For 13 crystals of space group F-43m, the density and lattice parameter a listed here come from calculations with PW91, carried out in SIESTA 5.4.2.

```
crystal     density (g/cm³)  a (Å)
ZrSiO4                  2.1   8.31
CsClO4                  3.1   7.94
MgSc4ZnO8               3.9   8.81
MgZnAl4O8               3.9   8.20
Li2InNi                 5.2   6.22
MgZnGa4O8               5.4   8.48
MgZnIn4O8               6.0   9.09
BaSrHfTiO6              6.7   8.16
AlCoMo2                 8.1   6.10
MgCdAuSn                8.6   7.04
ZnNiCuPd                9.5   5.91
NiCuPdSn                9.7   6.20
AlNiCuAu               10.4   6.05
```

ZrSiO4 has the lowest density in the table (2.1 g/cm³), and AlNiCuAu the highest (10.4 g/cm³). In most cases, the crystals with the larger lattice parameter a turn out to be the ones with the lower density. The comparison between MgZnIn4O8 and CsClO4 breaks the pattern. The lattice parameter a is 9.09 Å for MgZnIn4O8 and 7.94 Å for CsClO4, but the density of MgZnIn4O8, 6.0 g/cm³, is higher than the 3.1 g/cm³ found for CsClO4. The series MgZnAl4O8 3.9 g/cm³, MgZnGa4O8 5.4 g/cm³, MgZnIn4O8 6.0 g/cm³ shows how the density increases step by step as one element is swapped for its heavier group neighbours. Although Li2InNi and NiCuPdSn share almost the same lattice parameter a, namely 6.22 Å and 6.20 Å, they differ markedly in density, with 5.2 g/cm³ and 9.7 g/cm³. The 3 crystals in the table that contain copper have a mean density of 9.9 g/cm³, compared with 5.3 g/cm³ for the rest.